Here are volume per atom and density for 9 crystals of space group P-3m1 that contain germanium. Every value was calculated with MACE-MPA-0, using MACE.

```
crystal    volume per atom (Å³)  density (g/cm³)
Cu2GeSnO4                13.741            5.777
SrAl2Ge2                 23.424            4.067
Ge2SnSe3                 24.208            5.726
CaSi2Ge2                 21.184            3.786
Si5Ge                    20.991            2.809
Sr2MnGeO6                13.035            5.080
CaAl2Ge2                 21.790            3.647
BaCu2GeO4                16.846            4.942
Ca2GeO4                  14.380            3.576
```

No clear trend links density to volume per atom in this set. The relation used throughout is simple: divide the mean atomic mass (in u) by the volume per atom (in Å³) and multiply by 1.6605 to get the density in g/cm³.